**Fermi velocity and density of states near the Fermi level in a set of crystals of two elements**

Here I have collected Fermi velocity and density of states near the Fermi level for 10 crystals of two elements. All values were calculated with LAK, using VASP 6.6.1. The structures used here come from earlier relaxations with r2SCAN.

```
crystal    structure  mean Fermi velocity (×10⁵ m/s)  DOS within 0.2 eV of the Fermi level (states/eV per atom)
SiC          WC type                            11.8                                                        0.2
PtBi       NiAs type                             9.7                                                        0.4
Pd2Mo           Immm                             4.9                                                        0.6
TiPd2           Immm                             4.2                                                        0.5
Mo2N            R-3m                             4.0                                                        0.5
ThCo2         I4/mmm                             3.7                                                        0.8
AlRu3           Immm                             3.3                                                        0.9
V3Pt      Cu3Au type                             2.7                                                        1.5
Zr3Cu     Cu3Au type                             2.6                                                        1.3
CuF      zinc blende                             0.9                                                        1.3
```

SiC has the highest Fermi velocity here, at 11.8 ×10⁵ m/s, and CuF the lowest, at 0.9 ×10⁵ m/s. In most pairs of crystals, the one with the higher Fermi velocity has the lower density of states near the Fermi level. Pd2Mo and Mo2N go against this tendency. Pd2Mo has the higher Fermi velocity (4.9 ×10⁵ m/s against 4.0 ×10⁵ m/s), yet its density of states near the Fermi level is higher (0.6 states/eV per atom against 0.5 states/eV per atom).